Calculated density of states near the Fermi level and Fermi velocity of crystals of two elements

The density of states near the Fermi level and Fermi velocity below were calculated for 8 crystals of two elements with LAK, using VASP. Structures were relaxed beforehand with rev-vdW-DF2. Mean atomic mass comes from the formula, not from the calculations.

| crystal | structure | DOS within 0.2 eV of the Fermi level (states/eV per atom) | mean Fermi velocity (×10⁵ m/s) | mean atomic mass (u) |
|---|---|---|---|---|
| PbSe | CsCl type | 0.20 | 4.15 | 143.09 |
| SiC | WC type | 0.26 | 11.50 | 20.05 |
| PtTe2 | CdI2 type | 0.37 | 5.70 | 150.09 |
| TiTe2 | CdI2 type | 0.39 | 4.47 | 101.02 |
| MoS2 | CdI2 type | 0.39 | 4.13 | 53.36 |
| ReTe2 | R3m | 0.65 | 3.11 | 147.14 |
| FeBr2 | CdI2 type | 0.80 | 1.62 | 71.88 |
| FeTe2 | CdI2 type | 0.80 | 3.87 | 103.68 |

As Fermi velocity rises, density of states near the Fermi level mostly falls. PtTe2 and PbSe break the pattern. The Fermi velocity of PtTe2 is higher (5.70 ×10⁵ m/s against 4.15 ×10⁵ m/s), but its density of states near the Fermi level is higher (0.37 states/eV per atom against 0.20 states/eV per atom).